Using VASP 6.6.1 with PBE, the volume per atom and minimum optical phonon frequency were calculated for 9 crystals of space group Pmmn, and the results are collected in the table below.

| crystal | volume per atom (Å³) | min. optical phonon at Γ (cm⁻¹) |
|---|---|---|
| ScInN2 | 12.295 | 106.71 |
| RhRu3 | 13.815 | 110.41 |
| Ta2O5 | 14.169 | 24.55 |
| CuAg2Sn | 17.903 | 49.67 |
| Ge2SeS | 22.550 | −112.01 |
| AgSn | 22.571 | 40.35 |
| Sn2SeS | 26.293 | −97.40 |
| Pb2SeS | 28.573 | −31.63 |
| SnPbTeS | 29.873 | −55.88 |

On the whole, the minimum optical phonon frequency tends to be lower where the volume per atom is larger. An exception is Pb2SeS: its volume per atom is larger than that of Ge2SeS (28.573 Å³ against 22.550 Å³), yet its minimum optical phonon frequency is higher (−31.63 cm⁻¹ against −112.01 cm⁻¹).

Ge2SeS and AgSn have nearly the same volume per atom (22.550 Å³ and 22.571 Å³), but their minimum optical phonon frequency is clearly different, −112.01 cm⁻¹ for Ge2SeS and 40.35 cm⁻¹ for AgSn. A mean minimum optical phonon frequency of −74.23 cm⁻¹ is found for the 4 crystals that contain sulfur, while the other crystals have a mean of 66.34 cm⁻¹. The minimum optical phonon frequency ranges from −112.01 cm⁻¹ for Ge2SeS up to 110.41 cm⁻¹ for RhRu3.

In general, PBE slightly overestimates volumes, which means the densities it gives are slightly too low. When a phonon frequency in this table is negative, it is really an imaginary frequency. This means the structure, as it is arranged here, is not stable.